The mean nearest-neighbour distance, net spin moment per atom and density of crystals of two elements as calculated

This table holds calculated mean nearest-neighbour distance, net spin moment per atom and density for 7 crystals of two elements. I ran the calculations in CP2K at the PBE level. No calculation was needed for the mean atomic mass, since the formula fixes it.

| crystal | mean nearest-neighbour distance (Å) | net moment per atom (μB) | mean atomic mass (u) | density (g/cm³) |
|---|---|---|---|---|
| CrSi2 (fluorite) | 2.466 | 0.939 | 36.06 | 3.9 |
| AlCo (WC type) | 2.473 | 0.366 | 42.96 | 5.8 |
| MnZn (CsCl type) | 2.638 | 0.000 | 60.16 | 7.1 |
| CoMo (WC type) | 2.631 | 0.319 | 77.44 | 9.6 |
| CoPd (R-3m) | 2.659 | 1.108 | 82.68 | 10.2 |
| CoMo3 (R-3m) | 2.670 | 0.000 | 86.70 | 9.8 |
| NiPt3 (Cu3Au type) | 2.742 | 0.000 | 160.98 | 18.3 |

Crystals with a higher mean atomic mass mostly have a larger mean nearest-neighbour distance as well. I note CoMo and MnZn as one departure from the rule. The mean atomic mass of CoMo (77.44 u) is higher than that of MnZn (60.16 u), and still its mean nearest-neighbour distance, 2.631 Å, is smaller than 2.638 Å. The mean nearest-neighbour distance ranges from 2.466 Å for CrSi2 to 2.742 Å for NiPt3.